## Calculated c-axis product of resistivity and mean free path and lattice parameter c for crystals of the WC type

For 9 crystals of the WC type, the c-axis product of resistivity and mean free path and lattice parameter c were calculated with PBEsol in VASP. The results are listed in the table below.

| crystal | c-axis product of resistivity and mean free path (×10⁻¹⁶ Ω m²) | c (Å) |
|---|---|---|
| RuOs | 4.117 | 4.28 |
| NiPd | 4.674 | 4.17 |
| PtRu | 4.904 | 4.38 |
| CuRu | 5.920 | 4.30 |
| CoOs | 6.024 | 4.05 |
| AlNi | 6.348 | 3.78 |
| FePd | 11.879 | 4.27 |
| ZrTi | 14.306 | 4.86 |
| LiPt | 30.504 | 4.21 |

The c-axis product of resistivity and mean free path ranges from 4.117 ×10⁻¹⁶ Ω m² for RuOs to 30.504 ×10⁻¹⁶ Ω m² for LiPt. In this set of crystals, lattice parameter c and c-axis product of resistivity and mean free path appear to be unrelated. The 3 crystals that contain ruthenium have a mean c-axis product of resistivity and mean free path of 4.980 ×10⁻¹⁶ Ω m². For the others the mean is 12.289 ×10⁻¹⁶ Ω m².